## Calculated outward shift of the neighbours and maximum shift of a host atom of point defects in crystals that contain tellurium

Here are 16 point defects in crystals that contain tellurium with their outward shift of the neighbours and maximum shift of a host atom. Every value comes from a PBEsol calculation run in the unnamed code.

```
crystal        crystal structure                                                                          defect  mean outward shift of neighbours (Å)  max. shift of a host atom (Å)
CoMoTeO6                       –                                O vacancy (1-fold site), sheet, cell of 35 atoms                                 0.205                           2.99
Bi3SbTe6                       –                               Bi vacancy (site 3 of 3), sheet, cell of 19 atoms                                 0.203                           2.56
ZnHg2Te3                      Cm                                      Te vacancy (site 3 of 6), cell of 23 atoms                                -0.094                           1.43
Zn5CdTe6                      Cm                                      Te vacancy (site 5 of 6), cell of 23 atoms                                -0.128                           1.09
Cd6TeSe5                    P3m1                                      Se vacancy (site 2 of 5), cell of 35 atoms                                -0.459                           1.00
MnTe                      Cmc2_1                                             Mn-on-Te antisite, cell of 32 atoms                                -0.862                           0.93
Sc2GeTe3Se                  Imm2                                                    Se vacancy, cell of 34 atoms                                 0.114                           0.86
CdAg2GeTe4                   I-4                                      Ag vacancy (site 1 of 2), cell of 31 atoms                                -0.294                           0.32
Cu3SbTe4                   I-42m                                             Cu-on-Sb antisite, cell of 40 atoms                                -0.292                           0.29
Hf2Te3S3                       –                         Te-on-S antisite (site 3 of 3), sheet, cell of 32 atoms                                 0.119                           0.27
Zn2HgTe2Se                    Cm  Se-on-Hg antisite, +4.5% biaxial strain in the (10-10) plane, cell of 24 atoms                                -0.003                           0.26
MgZn3TeS3                   P3m1                                                    Mg vacancy, cell of 31 atoms                                -0.125                           0.22
Cd3Hg3Te3Se2S                 Cm                                             Te-on-Se antisite, cell of 36 atoms                                 0.122                           0.19
LuTe2                     P4/nmm                                      Te vacancy (5-fold site), cell of 23 atoms                                 0.155                           0.18
Te11Se                        C2                               Se-on-Te antisite (site 1 of 6), cell of 36 atoms                                -0.091                           0.11
HfWTe3S                        –                                       Te-on-S antisite, sheet, cell of 36 atoms                                 0.002                           0.08
```

Sorting the crystals by outward shift of the neighbours does not bring any clear order to their maximum shifts of a host atom. The O vacancy in CoMoTeO6 has the largest outward shift of the neighbours in the table, at 0.205 Å, and the Mn-on-Te antisite in MnTe the smallest, at -0.862 Å.